The following table contains calculated band gap and volume per atom for 17 crystals that contain gallium. The calculations were done with HSE06 in VASP 6.6.1. Note on the mean atomic mass: it follows from the formula and does not depend on the calculations.

| crystal | band gap (eV) | mean atomic mass (u) | volume per atom (Å³) |
|---|---|---|---|
| GaInSb2 (P3m1) | 0.000 | 107.0 | 31.90 |
| GaHgSbSe (R3m) | 0.250 | 117.8 | 29.12 |
| Ga4Te2Se3S (Cm) | 2.623 | 80.3 | 28.71 |
| GaHgSbS (R3m) | 0.266 | 106.0 | 27.54 |
| Ga4Sb3P (P-43m) | 0.553 | 84.4 | 26.56 |
| GaIn3S6 (P1) | 2.340 | 60.7 | 26.07 |
| ScAlGa4In2As8 (Pm) | 0.898 | 73.7 | 24.97 |
| AlGa4In3As8 (Pm) | 0.683 | 78.1 | 24.94 |
| GaCd2AgS4 (I-42m) | 2.117 | 66.3 | 23.66 |
| Ga2Cu2TeS3 (C2) | 1.837 | 61.3 | 20.88 |
| GaCuS2 (R-3m) | 1.623 | 49.3 | 19.35 |
| CaGaAsO (P6_3mc) | 2.470 | 50.2 | 19.05 |
| GaO (Immm) | 3.011 | 42.9 | 13.53 |
| AlGaAg2O4 (P-6m2) | 2.380 | 47.1 | 11.56 |
| GaCuO2 (R-3m) | 2.454 | 41.3 | 11.04 |
| NbGaO4 (P2/c) | 4.763 | 37.8 | 10.57 |
| GaN (rock salt) | 1.909 | 41.9 | 9.36 |

The smallest band gap in this set is that of GaInSb2 (0.000 eV), and the largest is that of NbGaO4 (4.763 eV). Crystals with a higher mean atomic mass tend to have a smaller band gap, although the trend is not without exceptions. This does not hold for Ga4Te2Se3S and GaCuS2. Although the mean atomic mass of Ga4Te2Se3S is higher (80.3 u compared with 49.3 u), its band gap of 2.623 eV is larger than the 1.623 eV of GaCuS2. The mean band gap is 0.267 eV among the 4 crystals that contain antimony and 2.239 eV among the others.